In the table that follows, 11 crystals of the WC type are listed together with their mean nearest-neighbour distance and lattice parameter c, as calculated with rev-vdW-DF2 in CP2K 2026.2.

```
crystal  mean nearest-neighbour distance (Å)  c (Å)
ScN                                   2.2745  2.817
RuMo                                  2.7348  4.439
MoN                                   2.1900  2.862
SiC                                   2.0947  2.571
TiTa                                  2.9024  4.872
WN                                    2.1925  2.898
TaN                                   2.2243  2.883
InN                                   2.3962  2.957
PtRu                                  2.7271  4.418
WC                                    2.1981  2.837
NbN                                   2.2381  2.887
```

Crystals with a larger lattice parameter c tend to have a larger mean nearest-neighbour distance as well. An exception is provided by WN and ScN. The lattice parameter c is larger for WN, at 2.898 Å compared with 2.817 Å, yet the mean nearest-neighbour distance of WN is smaller, at 2.1925 Å compared with 2.2745 Å.